For 7 crystals of four elements, the table gives the elastic constant C33 and Poisson's ratio as we calculate them with PET-MAD-S 1.6, using UPET.

<table>
<tr><th>crystal</th><th>C33 (GPa)</th><th>Poisson's ratio</th></tr>
<tr><td>AlGaIn2Sb4 (I-42m)</td><td>65</td><td>0.28</td></tr>
<tr><td>ZrHfCN (P-6m2)</td><td>487</td><td>0.23</td></tr>
<tr><td>Al4Ga4Sb7As (R3m)</td><td>102</td><td>0.27</td></tr>
<tr><td>Li4PbSe2I2 (P4/mmm)</td><td>33</td><td>0.29</td></tr>
<tr><td>AlGaHgSe4 (I-4)</td><td>55</td><td>0.26</td></tr>
<tr><td>AlB4As2P3 (R3m)</td><td>319</td><td>0.18</td></tr>
<tr><td>GaB2SbAs2 (P3m1)</td><td>230</td><td>0.21</td></tr>
</table>

- AlB4As2P3 gives the lowest Poisson's ratio we find in this table, 0.18, while Li4PbSe2I2 gives the highest Poisson's ratio, 0.29.
- Sorting the rows by Poisson's ratio shows that the elastic constant C33 mostly drops along the way, so a higher Poisson's ratio tends to mean a lower elastic constant C33.
- The tendency does not hold for AlGaIn2Sb4 and AlGaHgSe4. Although AlGaIn2Sb4 has the higher Poisson's ratio of the two, 0.28 against 0.26, its elastic constant C33 of 65 GPa is higher than the 55 GPa of AlGaHgSe4.
- For the remaining crystals the mean Poisson's ratio is 0.27, while for the 3 that contain arsenic it is 0.22.